Here we have calculated the mean nearest-neighbour distance and density for 11 crystals with the antifluorite structure, using PET-MAD-S 1.6 as the method and UPET as the program, and collected the results in a table. The mean atomic mass in the table is not a result of the calculations. It follows directly from the chemical formula.

```
crystal  mean nearest-neighbour distance (Å)  density (g/cm³)  mean atomic mass (u)
Mg2C                                  2.3554             2.50                  20.2
Al2W                                  2.6194             7.14                  79.3
Mg2Si                                 2.7410             2.01                  25.6
K2O                                   2.7563             2.43                  31.4
Mg2Ge                                 2.7570             3.12                  40.4
Ag2Te                                 2.9065             7.54                 114.4
Mg2Sn                                 2.9232             3.61                  55.8
Rb2O                                  2.9268             4.02                  62.3
Mg2Pb                                 2.9620             5.31                  85.3
Rb2S                                  3.3584             2.89                  67.7
Cs2Te                                 3.8657             3.67                 131.1
```

As a rule of thumb for this table, a larger mean nearest-neighbour distance mostly comes with a higher mean atomic mass, even if not every pair of crystals follows it. An exception can be found in Mg2Ge and Al2W. With 2.7570 Å, Mg2Ge has a larger mean nearest-neighbour distance than Al2W with 2.6194 Å, yet its mean atomic mass (40.4 u) is lower than the mean atomic mass of Al2W (79.3 u).